The table below lists the Debye temperature and volume per atom of 19 crystals of three elements, which I calculated with PET-OMat-S in UPET. Mean atomic masses are taken from the formulas, not from the calculations.

```
crystal            elastic Debye temperature (K)  mean atomic mass (u)  volume per atom (Å³)
Zn4NiCu3 (I4/mmm)                          308.1                    64                 12.70
Zr2CoAg (Amm2)                             225.7                    87                 18.59
AgRhRu2 (P3m1)                             382.6                   103                 14.78
YAlPt (P-62m)                              246.7                   104                 19.91
Mo3Si4Ge2 (C2/m)                           615.5                    61                 14.15
AlGa2N3 (P3m1)                             692.2                    35                 11.38
Pd2RuBi3 (R-3c)                            196.0                   157                 22.42
Mg3FeS8 (R-3)                              493.9                    32                 17.40
Sr2PdPt3 (R-3m)                            235.8                   144                 20.46
GaIn3N4 (Pm)                               419.0                    59                 14.93
Hf4TiB5 (Immm)                             364.0                    82                 13.64
Mn4Fe5Pt (P4/mmm)                          362.0                    69                 11.74
CoIrSi4 (P4/mmm)                           371.6                    61                 14.22
FeCoPt2 (Pmm2)                             357.2                   126                 13.35
CrAl8Mo (C2/m)                             509.9                    36                 15.03
Hf3CN2 (Cmmm)                              505.4                    96                 11.96
MnFeCo6 (Fm-3m)                            437.7                    58                 11.03
Ti3NbN4 (Pm-3m)                            756.7                    37                 10.03
W3Si4Ge2 (Cm)                              503.8                    90                 14.23
```

In general, a higher mean atomic mass goes with a lower Debye temperature in this set, with some exceptions. An example against the trend: Hf3CN2 has a higher mean atomic mass than CoIrSi4, 96 u compared with 61 u, and still a higher Debye temperature, 505.4 K compared with 371.6 K.